The quasiparticle mass enhancement, maximum instantaneous d-shell moment and Sommerfeld coefficient shown here for 12 crystals that contain silicon come from PBEsol+DMFT calculations run in w2dynamics. r2SCAN was used beforehand to relax the crystal structures. The DMFT results are for the paramagnetic state at 600 K.

| crystal | mass enhancement | max. instantaneous moment of a d shell (μB) | Sommerfeld coefficient γ (mJ/(K²·mol of atoms)) |
|---|---|---|---|
| NiPd2IrSi4 (Pm) | 1.1 | 0.974 | 0.595 |
| CoNiPd2Si4 (Pm) | 1.1 | 1.329 | 0.705 |
| Zr3Ti3SiGe2 (P-62m) | 1.1 | 1.633 | 1.512 |
| ZrTiSi (P-62m) | 1.1 | 1.630 | 1.519 |
| VMo4Si2Ge (I4/mcm) | 1.2 | 1.850 | 1.664 |
| RuSiO4 (Cmmm) | 2.1 | 1.741 | 4.643 |
| CoSi (P2_13) | 1.3 | 1.314 | 0.488 |
| MoSiC2 (P6_3mc) | 1.1 | 1.744 | 0.746 |
| ZrTiSi2Ge2 (F222) | 1.1 | 1.621 | 0.914 |
| TiSi (Cmcm) | 1.1 | 1.641 | 0.913 |
| ZrRu2Si2 (I4/mmm) | 1.1 | 1.417 | 0.850 |
| NbSi (Cmcm) | 1.1 | 1.723 | 1.484 |

Of all entries, RuSiO4 has the largest Sommerfeld coefficient, at 4.643 mJ/(K²·mol of atoms), and CoSi the smallest, at 0.488 mJ/(K²·mol of atoms). Maximum instantaneous d-shell moment and Sommerfeld coefficient tend to rise together here: a larger Sommerfeld coefficient mostly comes with a larger maximum instantaneous d-shell moment. Not every pair follows this. For ZrTiSi, the Sommerfeld coefficient is larger than for MoSiC2 (1.519 mJ/(K²·mol of atoms) against 0.746 mJ/(K²·mol of atoms)), but the maximum instantaneous d-shell moment is smaller (1.630 μB against 1.744 μB).